Calculated values for crystals that contain boron: elastic constant C33 and bulk modulus

Collected below are the elastic constant C33 and bulk modulus of 13 crystals that contain boron, obtained from PBEsol calculations carried out with VASP.

```
crystal	C33 (GPa)	bulk modulus (GPa)
AlGaB2N4 (P-42m)	516.6	266.63
ScHf3B8 (P6/mmm)	469.8	249.95
MgTi3B8 (P6/mmm)	436.5	233.89
Al2BN3 (P3m1)	583.9	231.19
B2CS (I-42d)	477.9	221.91
Sc3HfB8 (P6/mmm)	415.7	216.81
LuNi2B2C (I4/mmm)	325.1	206.53
AlBPN (R3m)	396.3	171.66
B5As2P3 (R3m)	386.1	157.31
AlB3P4 (P3m1)	366.7	126.53
Mg3BN3 (P4/mmm)	271.4	120.90
InB2SbP2 (P3m1)	230.1	90.46
Al3BAs4 (R3m)	177.4	79.16
```

Where the elastic constant C33 is higher, the bulk modulus is usually higher too. Counter to this trend, the elastic constant C33 of Al2BN3 (583.9 GPa) is higher than that of ScHf3B8 (469.8 GPa), and yet the bulk modulus of Al2BN3 (231.19 GPa) is lower than that of ScHf3B8 (249.95 GPa). In the case of B2CS and MgTi3B8, the trend fails as well. With 477.9 GPa, the elastic constant C33 of B2CS is higher than that of MgTi3B8 (436.5 GPa), whereas the bulk modulus of B2CS, at 221.91 GPa, is lower than the 233.89 GPa of MgTi3B8. The highest elastic constant C33 in the table, 583.9 GPa, belongs to Al2BN3, whereas Al3BAs4 has the lowest, 177.4 GPa.

Calculations of this kind do not show whether all of these crystals can be made. Some of them exist only on paper.